For 11 crystals of three elements, the mean nearest-neighbour distance, minimum optical phonon frequency and maximum zone-centre phonon frequency without LO shift given below were calculated at the r2SCAN level using the unnamed code.

```
crystal,structure,mean nearest-neighbour distance (Å),min. optical phonon at Γ (cm⁻¹),"max. phonon at Γ, no LO shift (cm⁻¹)"
GeSb2Se4,I-4m2,2.818,-142.0,136.88
LiAuGe,P6_3/mmc,2.682,-32.6,330.76
HfAlCu2,P4mm,2.585,124.1,296.33
MgZn2Se3,P3m1,2.470,48.1,312.86
AlAuSe2,I-42d,2.458,-28.9,349.56
Al3Ga2As5,I-4m2,2.456,65.3,394.42
Ga3SbP2,P3m1,2.402,53.3,365.64
MgZn4S5,R3m,2.342,44.9,400.16
WMo2C3,P-6m2,2.194,167.3,716.21
AlGaO3,cubic perovskite,1.961,-354.9,867.97
VGa3O7,R3m,1.795,37.0,1013.87
```

In general, the maximum zone-centre phonon frequency without LO shift is lower where the mean nearest-neighbour distance is larger, although the trend is not strict. The tendency does not hold for LiAuGe compared with HfAlCu2. Although the mean nearest-neighbour distance of LiAuGe is larger, 2.682 Å as opposed to 2.585 Å, its maximum zone-centre phonon frequency without LO shift of 330.76 cm⁻¹ is higher than the 296.33 cm⁻¹ of HfAlCu2. The mean nearest-neighbour distance ranges from 1.795 Å for VGa3O7 to 2.818 Å for GeSb2Se4. Where the table lists a phonon frequency below zero, the value should be read as imaginary. Such a frequency means the structure is unstable in this form.